The table below lists the band gaps of 9 crystals that contain niobium, calculated with B3LYP in the unnamed plane-wave code. With PBEsol, the crystal structures had been relaxed prior to the calculations reported here. No calculation is needed for the mean atomic mass, which is determined by the formula.

| crystal | mean atomic mass (u) | band gap (eV) |
|---|---|---|
| Li2NbBiO6 (R3) | 41 | 3.20 |
| ScNbS4 (I-4) | 44 | 2.99 |
| NbAsS4 (I-4) | 49 | 0.96 |
| LaNb2AgO7 (I-4m2) | 50 | 2.73 |
| NbInS4 (I-4) | 56 | 2.14 |
| NbSbS4 (I-4) | 57 | 1.28 |
| Nb2AsP (Pc) | 73 | 0.00 |
| TaNbN2 (Cm) | 75 | 1.47 |
| TaNbP2 (Cm) | 84 | 0.00 |

In general, a higher mean atomic mass goes with a smaller band gap in this table, though not in every case. This does not hold for NbInS4 and NbAsS4. The mean atomic mass of NbInS4 is higher (56 u against 49 u), while its band gap is larger (2.14 eV against 0.96 eV).